Below are 7 crystals of two elements. Their density and volume per atom were computed at the vdW-DF2 level with VASP. Note on the mass column: it comes from the formula alone, not from the calculations.

| crystal | structure | mean atomic mass (u) | density (g/cm³) | volume per atom (Å³) |
|---|---|---|---|---|
| LaBi | rock salt | 173.9 | 7.20 | 40.1 |
| NbIr | P4/mmm | 142.6 | 13.74 | 17.2 |
| HfC | rock salt | 95.3 | 11.98 | 13.2 |
| TaF3 | ReO3 type | 59.5 | 5.37 | 18.4 |
| SnO2 | rutile | 50.2 | 6.31 | 13.2 |
| BAs | zinc blende | 42.9 | 4.83 | 14.8 |
| Al2O3 | R-3c | 20.4 | 3.76 | 9.0 |

For LaBi the volume per atom is 40.1 Å³, the largest value in the table. For Al2O3 it is 9.0 Å³, the smallest value. The volume per atom and the mean atomic mass go roughly hand in hand here. A larger volume per atom generally comes with a higher mean atomic mass. An example against the trend is BAs compared with HfC. With 14.8 Å³ against 13.2 Å³, BAs has the larger volume per atom. Its mean atomic mass, however, is lower: 42.9 u against 95.3 u.